## Computed formation energy, estimated Vickers hardness and Poisson's ratio for a set of crystals that contain tin

Using UPET at the PET-OMAD-S+D3(BJ) level, we calculated the formation energy, estimated Vickers hardness and Poisson's ratio of 9 crystals that contain tin. The results are tabulated below.

```
crystal	structure	formation energy (eV/atom)	estimated Vickers hardness (GPa)	Poisson's ratio
Si3Ge2SnN8	Pm	-0.6588	10.9	0.29
Si2Ge3SnN8	Pm	-0.5054	10.5	0.30
SiGe4SnN8	Pm	-0.3217	10.7	0.29
Ge5SnN8	Pm	-0.1679	9.4	0.30
Si7SnC8	Pm	-0.1203	23.2	0.20
Ge3Sn3N8	P-6	-0.0407	8.6	0.26
Si4SnC5	R3m	0.0013	21.8	0.21
Ge5SnC6	P31m	0.4170	19.9	0.20
GeSn5C6	P31m	0.6567	13.5	0.23
```

Crystals with a higher Poisson's ratio generally have a lower estimated Vickers hardness, although the trend is not without exceptions. Compare Si2Ge3SnN8 with Ge3Sn3N8: the former has the higher Poisson's ratio, at 0.30 against 0.26, but its estimated Vickers hardness of 10.5 GPa is higher than the 8.6 GPa of Ge3Sn3N8. The mean Poisson's ratio is 0.21 among the 4 crystals that contain carbon and 0.29 among the rest.